In this section we turn to 13 crystals of space group Cmmm, whose minimum direct gap and maximum zone-centre phonon frequency without LO shift were calculated with PBEsol using GPAW 26.7.0 and are set out in the table below.

\begin{tabular}{lrr}
\hline
crystal & minimum direct gap (eV) & max. phonon at Γ, no LO shift (cm⁻¹) \\
\hline
MgZnF4 & 4.840 & 513 \\
CaCdF4 & 4.454 & 444 \\
MgCdF4 & 4.292 & 483 \\
BeCdF4 & 4.193 & 711 \\
Cs3I2Br & 3.866 & 73 \\
CaHgF4 & 2.661 & 430 \\
LiAg2Br3 & 2.581 & 199 \\
ScTaO4 & 2.554 & 812 \\
KAl2TlH8 & 2.310 & 1824 \\
TiC3O8 & 1.236 & 1083 \\
ZnCdH2F2 & 1.137 & 1461 \\
TiSiO4 & 1.086 & 849 \\
SrZnH2F2 & 0.655 & 1274 \\
\hline
\end{tabular}

Of the crystals listed, MgZnF4 has the largest minimum direct gap, 4.840 eV, and SrZnH2F2 the smallest, at 0.655 eV. The maximum zone-centre phonon frequency without LO shift broadly moves against the minimum direct gap, so that crystals whose minimum direct gap is larger tend to have a maximum zone-centre phonon frequency without LO shift that is lower.

Compare MgZnF4 and Cs3I2Br. Although the minimum direct gap of MgZnF4 is larger (4.840 eV against 3.866 eV), its maximum zone-centre phonon frequency without LO shift (513 cm⁻¹) is higher than the 73 cm⁻¹ of Cs3I2Br. Among the 3 crystals that contain hydrogen, the minimum direct gap is 1.367 eV on average, while the remaining crystals give a mean of 3.176 eV. Where a single element is replaced by the next one down its group, the minimum direct gap rises each time, as the series BeCdF4 4.193 eV, MgCdF4 4.292 eV, CaCdF4 4.454 eV shows.